Point defects in crystals that contain palladium: distance to the site's neighbours, density of states near the Fermi level and change in volume per atom

This entry collects the distance to the site's neighbours, density of states near the Fermi level and change in volume per atom of 7 point defects in crystals that contain palladium. The values are results of PBEsol calculations performed with VASP.

\begin{tabular}{lrrrrr}
\hline
crystal & crystal structure & defect & mean distance to neighbours (Å) & DOS within 0.4 eV of the Fermi level (states/eV per atom) & change in volume (\%) \\
\hline
PdPtIr2Si4 & Pm & 12.5\% In & 2.72 & 0.19 & 3.567 \\
PdPt3Si3Ge & Pm & 8.33\% As, +1.5\% biaxial strain in the (100) plane & 2.67 & 0.30 & 0.581 \\
Cu4Pd & P4\_2/m & Zn-doped, cell of 40 atoms & 2.60 & 0.31 & 0.371 \\
LiPd & CsCl type & Pt-doped, cell of 32 atoms & 2.54 & 0.34 & -0.206 \\
CoPdO2 & R-3m & 25\% Cu & 1.92 & 0.35 & -1.025 \\
Fe2PdPt & Cmmm & 12.5\% Au & 2.69 & 0.76 & 0.592 \\
Fe6PdPt & P4/mmm & 16.7\% Ru & 2.60 & 1.25 & 0.302 \\
\hline
\end{tabular}

- Of the crystals in the table, PdPtIr2Si4 with 12.5% In has the largest distance to the site's neighbours, at 2.72 Å, and CoPdO2 with 25% Cu the smallest, at 1.92 Å.
- Taken as a whole, the table shows a larger change in volume per atom for crystals whose distance to the site's neighbours is larger.
- The change in volume per atom of PdPtIr2Si4 with 12.5% In is 3.567 %, that of Fe2PdPt with 12.5% Au is 0.592 %, even though the two crystals hardly differ in distance to the site's neighbours (2.72 Å and 2.69 Å).